The table lists the volume per atom and net spin moment per atom of 9 crystals that contain cobalt, calculated with r2SCAN-L in VASP. Values of mean atomic mass follow from each formula and are not outputs of the calculations.

```
crystal            volume per atom (Å³)  mean atomic mass (u)  net moment per atom (μB)
VCo (CsCl type)                    12.1                  54.9                      0.98
Co6NiPd (Pmm2)                     11.3                  64.8                      1.41
Co6PdRu (Pmm2)                     11.9                  70.1                      1.36
HfV3Co4 (Im-3m)                    13.1                  70.9                      0.90
MnCoRhGe (F-43m)                   12.9                  72.4                      1.25
Co2ReGe (Heusler)                  12.8                  94.2                      1.21
MnCoPtGe (F-43m)                   13.9                  95.4                      1.50
MnCoAuGe (F-43m)                   15.1                  95.9                      1.46
HfCo (CsCl type)                   15.9                 118.7                      0.48
```

Of all entries, MnCoPtGe has the largest net spin moment per atom, 1.50 μB, and HfCo the smallest, 0.48 μB. Sorting by net spin moment per atom gives no clear order in volume per atom. Averaged over the 3 crystals that contain manganese, the net spin moment per atom is 1.40 μB, compared with 1.06 μB for the rest.